**Calculated density and mean nearest-neighbour distance of crystals of space group C2/m**

Listed are 13 crystals of space group C2/m together with their density and mean nearest-neighbour distance. The numbers come from calculations with PBEsol, run in Quantum ESPRESSO. The mean atomic mass in the table is taken from the formula, not from the calculations. Whether a crystal in this list can be made is a separate question that such calculations do not answer, and some exist only on paper.

```
crystal     density (g/cm³)  mean nearest-neighbour distance (Å)  mean atomic mass (u)
Li3AlGa2S6              3.3                                 2.47                 31.63
TaVSe5                  4.1                                 2.36                 89.54
Li2AlCoO4               4.3                                 1.94                 20.47
NaFeO2                  4.4                                 2.10                 27.71
KCu3S2                  4.8                                 2.40                 48.98
Ti2SiGe                 5.5                                 2.59                 49.11
Ag2CO3                  6.0                                 1.68                 45.96
Sb4Te3Se3               6.4                                 2.89                110.68
CdPb3Te4                8.2                                 3.10                155.55
LaAlAu2O4               8.8                                 2.00                 77.98
Zr2W3Si4               10.0                                 2.60                 94.03
Nb2WMo2                11.6                                 2.72                112.31
AgIrRu2                14.6                                 2.64                125.56
```

Crystals with a higher density tend to have a higher mean atomic mass as well, though the trend has exceptions. The trend does not hold for Ag2CO3 compared with TaVSe5. Although Ag2CO3 has the higher density, 6.0 g/cm³ against 4.1 g/cm³, its mean atomic mass of 45.96 u is lower than the 89.54 u of TaVSe5. TaVSe5 is the less dense of the two even though its atoms are heavier than those of Ag2CO3. The reason is that they take up more room, 35.862 Å³ per atom against 12.666 Å³, and density is mean atomic mass divided by volume per atom. The highest density in the table belongs to AgIrRu2, at 14.6 g/cm³. At the other end, Li3AlGa2S6 has the lowest density, at 3.3 g/cm³.